### Outward shift of the neighbours, maximum shift of a host atom and defect formation energy of point defects in crystals that contain magnesium

We ran SevenNet-0 calculations in SevenNet for 16 point defects in crystals that contain magnesium. The table shows the resulting outward shift of the neighbours, maximum shift of a host atom and defect formation energy.

| crystal | crystal structure | defect | mean outward shift of neighbours (Å) | max. shift of a host atom (Å) | defect formation energy (eV) |
|---|---|---|---|---|---|
| CaMg2Bi2 | P-3m1 | Bi vacancy, cell of 29 atoms | -0.111 | 0.36 | 1.984 |
| MgZn2SeS2 | P3m1 | Mg vacancy, cell of 23 atoms | -0.096 | 0.13 | 4.543 |
| MgZnO2 | R-3m | O vacancy, cell of 51 atoms | -0.090 | 0.30 | 5.742 |
| MgCdI4 | – | Mg-on-Cd antisite, sheet, cell of 36 atoms | -0.066 | 0.07 | -1.385 |
| Mg5Hg3 | P6_3/mcm | Mg vacancy (8-fold site), cell of 31 atoms | -0.058 | 0.18 | 0.206 |
| Mg5Zn3O8 | C2/m | Mg-on-Zn antisite (site 1 of 2), cell of 32 atoms | -0.031 | 0.03 | -2.776 |
| Mg2Ga3Ru | R-3m | Mg vacancy, cell of 23 atoms | -0.022 | 0.18 | 0.830 |
| Mg14SiSb | P-6m2 | Mg vacancy (next to 12 Mg), cell of 31 atoms | -0.017 | 0.21 | 0.577 |
| RbMg4ScAs4 | P2/m | Sc-on-Mg antisite (7-fold site), cell of 30 atoms | 0.018 | 0.42 | -1.175 |
| Mg4ZnO5 | R-3m | Zn-on-Mg antisite (site 2 of 2), cell of 40 atoms | 0.030 | 0.03 | 2.709 |
| MgO | rock salt | O vacancy, cell of 53 atoms | 0.037 | 0.04 | 1.986 |
| MgZnGa4O8 | F-43m | Zn-on-Ga antisite, cell of 28 atoms | 0.080 | 0.11 | 2.570 |
| Mg5ZnS6 | Cmmm | Mg vacancy (site 3 of 3), cell of 23 atoms | 0.086 | 0.32 | 4.459 |
| MgTa2O6 | P4_2/mnm | Mg vacancy, cell of 35 atoms | 0.108 | 0.15 | 8.342 |
| Sr2MgH6 | P-3m1 | H vacancy, cell of 26 atoms | 0.179 | 0.42 | 0.469 |
| MgZnSn2O6 | R3 | Sn-on-Zn antisite, cell of 40 atoms | 0.190 | 0.21 | 1.664 |

The Sn-on-Zn antisite in MgZnSn2O6 has the largest outward shift of the neighbours, at 0.190 Å. The Bi vacancy in CaMg2Bi2 has the smallest outward shift of the neighbours, at -0.111 Å. Sorted by defect formation energy, the crystals show no clear pattern in outward shift of the neighbours. Compare the Bi vacancy in CaMg2Bi2 and the O vacancy in MgO. Their defect formation energy is almost the same, 1.984 eV and 1.986 eV, but the outward shift of the neighbours differs: -0.111 Å against 0.037 Å. Defect energies are for neutral defects, with atoms exchanged with the pure elements.